## Calculated values: density and volume per atom of crystals that contain nitrogen

For 16 crystals that contain nitrogen, the density and volume per atom given below were calculated with SevenNet-0+D3(BJ) using SevenNet 0.13.0. The column for mean atomic mass reflects only the formula of each crystal, not any calculated property.

| crystal | density (g/cm³) | mean atomic mass (u) | volume per atom (Å³) |
|---|---|---|---|
| AlGaIn2N4 (I-4) | 6.03 | 47.80 | 13.156 |
| YScAlN3 (I4mm) | 4.81 | 33.81 | 11.673 |
| Ge2N2O (Cmc2_1) | 4.54 | 37.85 | 13.845 |
| SrSnN2 (P4/nmm) | 5.83 | 58.59 | 16.677 |
| Zr3N4 (I-43d) | 4.82 | 47.10 | 16.212 |
| MgSiN2 (Pna2_1) | 3.15 | 20.10 | 10.587 |
| GaAlN2 (Pmn2_1) | 4.73 | 31.18 | 10.935 |
| YScAl2In2N6 (Pm) | 6.10 | 41.79 | 11.370 |
| Al3Ga3P4N2 (Cm) | 3.54 | 36.84 | 17.258 |
| Y3ScAl4In4N12 (P3m1) | 6.24 | 43.62 | 11.612 |
| GaAlN2 (P4/mmm) | 5.87 | 31.18 | 8.828 |
| YScInN3 (I4mm) | 6.23 | 48.45 | 12.919 |
| Ga3AlN4 (P3m1) | 5.40 | 36.52 | 11.224 |
| AlB3N4 (Pmm2) | 2.33 | 14.43 | 10.305 |
| Sn3N4 (I-43d) | 6.48 | 58.88 | 15.091 |
| Be2SiSnN4 (I-4) | 4.79 | 27.61 | 9.573 |

The density and the mean atomic mass tend to rise together in this table. GaAlN2 (P4/mmm) has a higher density than Ge2N2O (5.87 g/cm³ against 4.54 g/cm³), yet its mean atomic mass is lower, at 31.18 u against 37.85 u. The lower density of Ge2N2O compared with GaAlN2 (P4/mmm) follows entirely from its larger volume per atom, 13.845 Å³ against 8.828 Å³, which outweighs its heavier atoms. The tendency is also broken by Y3ScAl4In4N12 and SrSnN2, since the higher density belongs to Y3ScAl4In4N12 (6.24 g/cm³, against 5.83 g/cm³ for SrSnN2) while Y3ScAl4In4N12 has the lower mean atomic mass (43.62 u, against 58.59 u). Density is mean atomic mass divided by volume per atom, so the larger volume per atom of SrSnN2, 16.677 Å³ against 11.612 Å³ for Y3ScAl4In4N12, makes it the less dense of the two despite its heavier atoms. A close match in density between SrSnN2 (5.83 g/cm³) and GaAlN2 (P4/mmm) (5.87 g/cm³) does not extend to the mean atomic mass, which is 58.59 u and 31.18 u respectively.